**Calculated lattice thermal conductivity at 300 K, Poisson's ratio and shear modulus of crystals that contain phosphorus**

The table below lists the lattice thermal conductivity at 300 K, Poisson's ratio and shear modulus of 9 crystals that contain phosphorus, all of which were calculated with PET-MAD-S 1.6 in UPET.

| crystal | lattice thermal conductivity at 300 K (W/(m K)) | Poisson's ratio | shear modulus (GPa) |
|---|---|---|---|
| GaIn2P3 (P3m1) | 36.7 | 0.28 | 35.7 |
| Al2GaIn2P5 (R3m) | 31.3 | 0.27 | 39.0 |
| Al3SbAsP (P3m1) | 31.4 | 0.26 | 36.0 |
| Al2Ga2InP5 (Imm2) | 29.8 | 0.26 | 44.1 |
| Al2GaP3 (I-4m2) | 46.7 | 0.25 | 47.9 |
| Al2GaP3 (Imm2) | 42.5 | 0.25 | 48.1 |
| Al3P2N (Imm2) | 55.7 | 0.25 | 66.5 |
| Ga5As4P (Imm2) | 27.6 | 0.23 | 41.9 |
| Cs2Mg2SbP (P4mm) | 1.8 | 0.19 | 16.2 |

Of all the crystals listed, Al3P2N shows the highest shear modulus (66.5 GPa) and Cs2Mg2SbP the lowest (16.2 GPa). As a rule, though not without exceptions, the crystals with a higher shear modulus are also those with a higher lattice thermal conductivity at 300 K. Not all crystals follow the trend, as Al2Ga2InP5 and GaIn2P3 show. The shear modulus is higher for Al2Ga2InP5 (44.1 GPa versus 35.7 GPa), but the lattice thermal conductivity at 300 K of Al2Ga2InP5, 29.8 W/(m K), is lower than that of GaIn2P3, 36.7 W/(m K). Another exception is found when Ga5As4P is compared with Al3SbAsP. With 41.9 GPa against 36.0 GPa, Ga5As4P has the higher shear modulus of the two, yet its lattice thermal conductivity at 300 K is lower, namely 27.6 W/(m K) as opposed to 31.4 W/(m K) for Al3SbAsP. Splitting the table into the 6 crystals that contain aluminium and the rest, we obtain mean shear modulus values of 46.9 GPa and 31.3 GPa, respectively.